Calculations with PBEsol in ABINIT gave the formation energy and density of states near the Fermi level of 20 crystals that contain carbon, which the table reports. The mean atomic mass is taken from the formula, not calculated.

| crystal | structure | formation energy (eV/atom) | mean atomic mass (u) | DOS within 0.2 eV of the Fermi level (states/eV per atom) |
|---|---|---|---|---|
| Ti2SiC | Imm2 | −0.525 | 34 | 0.89 |
| K2Sn2TeC | P3m1 | 0.252 | 76 | 0.77 |
| Ti5WC3 | Cm | −0.623 | 51 | 0.61 |
| MoC | zinc blende | 0.452 | 54 | 0.60 |
| V2C | CdI2 type | −0.511 | 38 | 0.54 |
| NbC | zinc blende | 0.027 | 52 | 0.49 |
| Nb2InC | P6_3/mmc | −0.518 | 78 | 0.44 |
| Nb2SnC | P6_3/mmc | −0.537 | 79 | 0.44 |
| NbAlMoC | P-6m2 | −0.408 | 57 | 0.42 |
| HfSi2SnC2 | P3m1 | 0.075 | 63 | 0.40 |
| ZrTaWC3 | P3m1 | −0.537 | 82 | 0.34 |
| ZrSi3Ge2C2 | P3m1 | 0.099 | 43 | 0.33 |
| Ta2AlC | P6_3/mmc | −0.579 | 100 | 0.33 |
| Zr4CN3 | P4/mmm | −1.735 | 52 | 0.31 |
| HfWCN | R3m | −0.807 | 97 | 0.30 |
| HfMoSi2C4 | P3m1 | 0.081 | 47 | 0.30 |
| Zr2Hf2CN3 | R-3m | −1.755 | 74 | 0.29 |
| SiC | NiAs type | 0.428 | 20 | 0.11 |
| SnGeSiC | P3m1 | 0.386 | 58 | 0.07 |
| Si9C | Imm2 | 0.103 | 26 | 0.04 |

Ordering the crystals by formation energy gives no recognisable order in the density of states near the Fermi level.